Listed are 8 crystals that contain hafnium with their band gaps, as calculated with r2SCAN in Quantum ESPRESSO 7.5. The underlying structures come from a prior relaxation with PBE. Mean atomic masses are taken from the formulas, not from the calculations.

```
crystal     structure  mean atomic mass (u)  band gap (eV)
ZrHfTi2S8        Cmm2                  51.8            0.3
ZrHfN2          P-6m2                  74.4            0.0
Ba3Zr2HfO9     P4/mmm                  61.1            3.7
HfTi3O8            Cm                  37.5            2.5
HfC           WC type                  95.3            0.0
HfSi             Cmmm                 103.3            0.0
HfN         rock salt                  96.2            0.0
ZrHfO4          I-4m2                  55.6            4.5
```

Separating the 3 crystals that contain oxygen gives a mean band gap of 3.6 eV for them and 0.1 eV for the rest. The band gap and the mean atomic mass largely run against each other: a larger band gap usually comes with a lower mean atomic mass. Against this tendency, Ba3Zr2HfO9 has a larger band gap than ZrHfTi2S8 (3.7 eV against 0.3 eV) and still a higher mean atomic mass (61.1 u against 51.8 u). The tendency also fails for ZrHfO4 and HfTi3O8. With band gap values of 4.5 eV and 2.5 eV, ZrHfO4 has the larger band gap, yet its mean atomic mass, 55.6 u, is higher than that of HfTi3O8, 37.5 u.